Crystals of space group Pmc2_1 that contain carbon: volume per atom, formation energy and lattice parameter c

For 6 crystals of space group Pmc2_1 that contain carbon, the volume per atom, formation energy and lattice parameter c are given in the following table. The values were obtained from calculations with PBE in VASP. The mean atomic mass in the table is not a result of the calculations. It follows directly from the formula.

| crystal | volume per atom (Å³) | formation energy (eV/atom) | c (Å) | mean atomic mass (u) |
|---|---|---|---|---|
| Ta2NbC3 | 12.1 | −0.155 | 5.164 | 82 |
| ErLuCo2C4 | 10.3 | 0.008 | 5.801 | 64 |
| Fe6BC | 9.6 | −0.076 | 5.214 | 45 |
| FeCoC2 | 8.1 | 0.517 | 6.877 | 35 |
| SrCaC2O6 | 12.8 | −2.305 | 7.424 | 25 |
| SrMgC2O6 | 11.7 | −2.112 | 6.902 | 23 |

In general, the lattice parameter c tends to be smaller where the mean atomic mass is higher. This is a tendency, not a strict rule. Not all crystals follow the trend, as ErLuCo2C4 and Fe6BC show. The mean atomic mass is higher for ErLuCo2C4 (64 u versus 45 u), but the lattice parameter c of ErLuCo2C4, 5.801 Å, is larger than that of Fe6BC, 5.214 Å. For SrCaC2O6, the lattice parameter c is largest in the table, at 7.424 Å. For Ta2NbC3, it is smallest, at 5.164 Å.